Computed mean nearest-neighbour distance, work function and surface energy for films that contain nickel

The mean nearest-neighbour distance, work function and surface energy of 11 films that contain nickel fill the table below. None of these numbers is measured. VASP computes them all with PBE.

```
crystal,crystal structure,film,mean nearest-neighbour distance (Å),work function (eV),surface energy (J/m²)
NiS2(001),Pnma,5.5 Å,2.164,5.2,0.253
NiCu2Sn(100),Ama2,6.5 Å,2.605,4.5,1.003
CoNiB2(010),Amm2,4.4 Å,1.929,4.8,2.830
Ti3NiPt2Ge3(100),I-4m2,6.2 Å,2.465,4.3,1.938
ZrNi(001),Cmcm,10.2 Å,2.592,3.9,1.855
NiCu3(110),Pmmm,6.2 Å,2.503,4.8,1.438
NiAgSn2(10-10),P-3m1,14.3 Å,2.626,4.2,0.792
HfNi3(0001),P6_3/mmc,6.4 Å,2.570,4.7,2.016
Ni2Ru2SiGe(11-20),P3m1,8.2 Å,2.435,4.8,1.549
FeNi4(100),C2/m,10.8 Å,2.447,4.8,2.274
NiCu2(010),Immm,3.6 Å,2.452,4.8,1.708
```

Between ZrNi(001), at 3.9 eV, and NiS2(001), at 5.2 eV, lie the work functions of all the other crystals. Sort the crystals by work function, and their mean nearest-neighbour distances mostly run the other way. The trend does not hold for HfNi3(0001) and Ti3NiPt2Ge3(100). The work function of HfNi3(0001) (4.7 eV) exceeds that of Ti3NiPt2Ge3(100) (4.3 eV), while the mean nearest-neighbour distance of HfNi3(0001) (2.570 Å) is larger than the 2.465 Å of Ti3NiPt2Ge3(100).